Mean nearest-neighbour distance and band gap of crystals of space group P3m1 that contain oxygen

The table below lists the mean nearest-neighbour distance and band gap of 18 crystals of space group P3m1 that contain oxygen. All values were calculated with rVV10 in the unnamed code.

```
crystal,mean nearest-neighbour distance (Å),band gap (eV)
MgSiGe2O5,1.936,0.21
ZnGe2SnO5,2.053,0.00
Pt4SeS3O4,2.263,0.49
MgWGe2O5,2.015,0.00
CdGe2SnO5,2.133,0.00
PtSO,2.248,0.60
MgZrGe2O5,2.053,0.85
Pt4Se3SO4,2.293,0.17
HfCdGe2O5,2.122,0.19
MgHfGe2O5,2.048,0.78
ZnSiGe2O5,1.941,0.00
HfCuGe2O5,2.035,0.00
MgZn2Sn3O6,2.097,0.73
PtTeO,2.458,0.00
MgZn2Ge3O6,2.033,0.71
MgZn2Hg3O6,2.062,0.00
HfZnGe2O5,2.046,0.24
W2MoO6,2.063,0.24
```

Knowing the band gap of a crystal here does not say much about its mean nearest-neighbour distance. For the crystals that contain magnesium, 7 in total, the mean band gap is 0.47 eV. For the rest it is 0.18 eV.